Crystals that contain copper: density and volume per atom

Here we look at 9 crystals that contain copper. For each of them the table gives the density and volume per atom, calculated with PBEsol in VASP.

\begin{tabular}{lrrr}
\hline
crystal & structure & density (g/cm³) & volume per atom (Å³) \\
\hline
CdCuAgGeTe4 & I-4 & 6.1 & 29.549 \\
CaCu2GeSe4 & I-4 & 4.8 & 23.987 \\
InCuSeS & P3m1 & 5.3 & 22.593 \\
Mg2GaCuS4 & I-42m & 3.2 & 20.324 \\
YZn2Cu & Heusler & 7.1 & 16.538 \\
CuSnO2 & I4mm & 5.8 & 15.359 \\
Al3Cu2Ag & P4/mmm & 6.2 & 14.120 \\
Co4CuIrWMo & Pm & 13.4 & 11.927 \\
Co4CuPt3O8 & R-3m & 10.5 & 9.970 \\
\hline
\end{tabular}

If we compare the density with the volume per atom, we see a general tendency for a higher density to come with a smaller volume per atom. The tendency is not without exceptions. Compare CdCuAgGeTe4 with Mg2GaCuS4: the density of CdCuAgGeTe4, 6.1 g/cm³, is higher than the 3.2 g/cm³ of Mg2GaCuS4, and yet the volume per atom of CdCuAgGeTe4, 29.549 Å³, is larger than that of Mg2GaCuS4, 20.324 Å³.

CdCuAgGeTe4 has more volume per atom than Mg2GaCuS4, yet it is denser. This follows from its heavier atoms, with a mean atomic mass of 108 u against 39 u, since density is that mass divided by the volume per atom. CdCuAgGeTe4 and Al3Cu2Ag have nearly the same density (6.1 g/cm³ and 6.2 g/cm³), but clearly different volumes per atom: 29.549 Å³ and 14.120 Å³. Among the crystals in the table, CdCuAgGeTe4 has the largest volume per atom (29.549 Å³), and Co4CuPt3O8 has the smallest volume per atom (9.970 Å³).